Each row is one of 11 crystals that contain lanthanum, and the columns give its formation energy, net spin moment per atom and volume per atom as calculated with PBE using VASP 6.6.1.

```
crystal       structure  formation energy (eV/atom)  net moment per atom (μB)  volume per atom (Å³)
LaGdO3             P3m1                      -3.436                      1.40                  15.6
LaMnSi3        P6_3/mmc                      -0.513                      0.24                  17.1
La2Al9Co3          Cmcm                      -0.490                      0.00                  16.8
La11Ni4Hg9         Cmmm                      -0.481                      0.00                  26.7
La16Mn2Al11       P-62m                      -0.272                      0.22                  27.9
LaV12B6            R-3m                      -0.246                      0.00                  12.3
LaCo4Ni6Ge2      P4/nmm                      -0.203                      0.53                  13.0
La16Al9Fe4         Amm2                      -0.162                      0.00                  26.6
La2ZrCo10Ni6        R3m                      -0.124                      0.76                  13.5
La2CdFe2           Pbam                      -0.004                      0.64                  23.7
BaLa2V5        P6_3/mmc                       0.557                      0.00                  24.6
```

BaLa2V5 has the highest formation energy, 0.557 eV/atom, and LaGdO3 the lowest, -3.436 eV/atom. Compare the net spin moment per atom and formation energy columns: no clear pattern links them.